# Volume per atom and band gap of crystals of space group P3m1 that contain phosphorus

The table below collects the volume per atom and band gap for 8 crystals of space group P3m1 that contain phosphorus, computed with rSCAN in GPAW 26.7.0. Unlike the other columns, the mean atomic mass follows from the formula alone.

| crystal | volume per atom (Å³) | band gap (eV) | mean atomic mass (u) |
|---|---|---|---|
| Al2GaAs2P | 22.07 | 1.7 | 50.75 |
| Ga4Sb2AsP | 25.17 | 0.0 | 78.54 |
| Ga3P2N | 17.46 | 0.0 | 47.52 |
| Al4Sb2AsP | 25.36 | 0.8 | 57.17 |
| In2AsP | 26.93 | 0.5 | 83.88 |
| Ga3AsP2 | 21.30 | 1.6 | 57.67 |
| AlBPN | 11.44 | 1.6 | 20.69 |
| AlGa3P4 | 20.53 | 1.8 | 45.01 |

- If we look down the volume per atom column, In2AsP has the largest volume per atom, 26.93 Å³, while AlBPN has the smallest volume per atom, 11.44 Å³.
- Most of the time, the crystal with the larger volume per atom is also the one with the higher mean atomic mass.
- One exception is Al2GaAs2P against Ga3AsP2: Al2GaAs2P has the larger volume per atom (22.07 Å³ against 21.30 Å³), yet its mean atomic mass is lower, 50.75 u against 57.67 u.
- On average, the 5 crystals that contain arsenic come to a volume per atom of 24.17 Å³, while the remaining crystals average 16.48 Å³.